Overview of crystals of the CsCl type with calculated maximum zone-centre phonon frequency without LO shift, density, lattice parameter a and formation energy

The values in this table come from PBE calculations in the unnamed code and cover the maximum zone-centre phonon frequency without LO shift, density, lattice parameter a and formation energy of 12 crystals of the CsCl type.

| crystal | max. phonon at Γ, no LO shift (cm⁻¹) | density (g/cm³) | a (Å) | formation energy (eV/atom) |
|---|---|---|---|---|
| CsAu | 47.07 | 6.56 | 4.3716 | -0.3263 |
| RbAu | 60.44 | 6.36 | 4.1940 | -0.2748 |
| ZnPb | 80.91 | 9.23 | 3.6601 | 0.1701 |
| AgMo | 169.26 | 10.13 | 3.2211 | 0.9662 |
| AgRe | 191.78 | 15.39 | 3.1657 | 1.2230 |
| FePd | 171.85 | 9.49 | 3.0510 | 0.0674 |
| AlRh | 274.33 | 7.98 | 3.0013 | -1.0794 |
| TiCo | 227.91 | 6.66 | 2.9855 | -0.4031 |
| FeRu | 190.20 | 10.08 | 2.9571 | 0.1742 |
| RuSi | 220.03 | 8.48 | 2.9359 | -0.6257 |
| MnNi | 242.19 | 7.60 | 2.9171 | -0.0402 |
| FeCo | 244.62 | 8.27 | 2.8453 | -0.0640 |

AgRe has the highest formation energy in the table, at 1.2230 eV/atom, and AlRh the lowest, at -1.0794 eV/atom. Crystals with a higher formation energy mostly have a higher density as well. Counter to this tendency, the density of RbAu (6.36 g/cm³) is lower than that of AlRh (7.98 g/cm³), even though the formation energy of RbAu is higher (-0.2748 eV/atom vs -1.0794 eV/atom).

Measured volumes are usually slightly smaller than those from PBE, so PBE densities are usually slightly too low.